Crystals that contain germanium and their birefringence and lattice thermal conductivity at 300 K

Let's start with the table. It has 8 crystals that contain germanium, and the birefringence and lattice thermal conductivity at 300 K for each come from calculations with PBEsol in Quantum ESPRESSO.

```
crystal,structure,"birefringence, extraordinary less ordinary index",lattice thermal conductivity at 300 K (W/(m K))
Mg2GeO4,spinel,0.0000,30.84
MgGeN2,I-42d,0.0875,59.40
ZrPtGe,half-Heusler,0.0000,15.30
GeO2,I4_1/amd,0.0124,31.31
Cs2GeCl6,Fm-3m,0.0000,0.51
TiPdGe,half-Heusler,0.0000,28.70
GeSiC2,R3m,0.0230,181.73
LiGeBO4,I-4,0.0149,19.39
```

There's a tendency here. Where the birefringence is higher, the lattice thermal conductivity at 300 K is usually higher as well. Against the trend, LiGeBO4 has a higher birefringence than Mg2GeO4, 0.0149 against 0.0000, and a lattice thermal conductivity at 300 K that is lower, 19.39 W/(m K) against 30.84 W/(m K).